Crystals that contain tantalum, bulk modulus, mean nearest-neighbour distance and formation energy

I calculated the bulk modulus, mean nearest-neighbour distance and formation energy of 11 crystals that contain tantalum with MACE-MPA-0 in MACE 0.3.16, and the table below lists the results.

| crystal | bulk modulus (GPa) | mean nearest-neighbour distance (Å) | formation energy (eV/atom) |
|---|---|---|---|
| TiTaSi2 (P2_1/m) | 170.73 | 2.471 | -0.630 |
| Ta4VCr2N7 (C2/m) | 230.00 | 2.087 | -0.852 |
| Ta3AsP2 (Cm) | 206.14 | 2.525 | -0.745 |
| TaAl2Co3 (Pmma) | 205.23 | 2.535 | -0.452 |
| TaVRuW (F-43m) | 290.64 | 2.713 | -0.116 |
| TaNbAg2S6 (Pmc2_1) | 22.39 | 2.397 | -0.622 |
| Ti2TaCrC4 (Cmmm) | 287.87 | 2.126 | -0.618 |
| Ta2NbVC2 (P3m1) | 260.12 | 2.148 | -0.562 |
| TiTaCo6 (P4/mmm) | 210.88 | 2.550 | -0.251 |
| TaVC2 (P-6) | 234.18 | 2.060 | -0.082 |
| TaN (WC type) | 404.23 | 2.226 | -1.098 |

I get the lowest formation energy for TaN (-1.098 eV/atom) and the highest formation energy for TaVC2 (-0.082 eV/atom). I checked whether the mean nearest-neighbour distance tracks the formation energy, and in this set it does not in any clear way.